Table of mean nearest-neighbour distance and formation energy for crystals of two elements

Here I collect 10 crystals of two elements and give their mean nearest-neighbour distance and formation energy, each calculated with SevenNet-l3i5 using SevenNet.

```json
[
  {"crystal": "SiGe", "structure": "zinc blende", "mean nearest-neighbour distance (Å)": 2.422, "formation energy (eV/atom)": 0.023},
  {"crystal": "Ni2Cu3", "structure": "R-3m", "mean nearest-neighbour distance (Å)": 2.492, "formation energy (eV/atom)": 0.001},
  {"crystal": "GaAg2", "structure": "P-62m", "mean nearest-neighbour distance (Å)": 2.755, "formation energy (eV/atom)": -0.051},
  {"crystal": "Ti3Ni2", "structure": "P-3m1", "mean nearest-neighbour distance (Å)": 2.543, "formation energy (eV/atom)": -0.179},
  {"crystal": "NaH", "structure": "rock salt", "mean nearest-neighbour distance (Å)": 2.413, "formation energy (eV/atom)": -0.184},
  {"crystal": "Ni3Sn", "structure": "P6_3/mmc", "mean nearest-neighbour distance (Å)": 2.571, "formation energy (eV/atom)": -0.206},
  {"crystal": "Li2As3", "structure": "C2/m", "mean nearest-neighbour distance (Å)": 2.475, "formation energy (eV/atom)": -0.328},
  {"crystal": "YNi", "structure": "Pnma", "mean nearest-neighbour distance (Å)": 2.695, "formation energy (eV/atom)": -0.453},
  {"crystal": "ZrH2", "structure": "fluorite", "mean nearest-neighbour distance (Å)": 2.088, "formation energy (eV/atom)": -0.534},
  {"crystal": "MgAu", "structure": "CsCl type", "mean nearest-neighbour distance (Å)": 2.865, "formation energy (eV/atom)": -0.618}
]
```

If I sort the crystals by formation energy, the mean nearest-neighbour distances show no clear pattern along the list.